Calculations with PBEsol in the unnamed code were carried out for 9 crystals of three elements, and the resulting mean nearest-neighbour distance, bulk modulus and orbital moment of the most magnetic element are tabulated below.

| crystal | structure | mean nearest-neighbour distance (Å) | bulk modulus (GPa) | orbital moment of the most magnetic element (μB) |
|---|---|---|---|---|
| FeCu3Se4 | P-43m | 2.3585 | 35.95 | 0.0705 |
| ZnFeCo2 | Heusler | 2.4286 | 206.30 | 0.0489 |
| CoNiPt4 | P4/mmm | 2.5943 | 264.01 | 0.0484 |
| Fe6Si2B | P-62m | 2.2331 | 221.82 | 0.0451 |
| Mn3Ge2Pb | P6/mmm | 2.5027 | 135.44 | 0.0243 |
| Mn3CdGe2 | P6/mmm | 2.4880 | 108.56 | 0.0142 |
| Mn4Co3Ni | P4/mmm | 2.4443 | 204.89 | 0.0134 |
| MnPtGe | P6_3/mmc | 2.5581 | 151.57 | 0.0090 |
| FeCu3S4 | P-43m | 2.2220 | 45.12 | 0.0066 |

No clear relation between the orbital moment of the most magnetic element and the bulk modulus can be seen in this table. The orbital moment of the most magnetic element ranges from 0.0066 μB for FeCu3S4 to 0.0705 μB for FeCu3Se4. The 4 crystals that contain manganese have a mean orbital moment of the most magnetic element of 0.0152 μB, whereas the mean for the others is 0.0439 μB.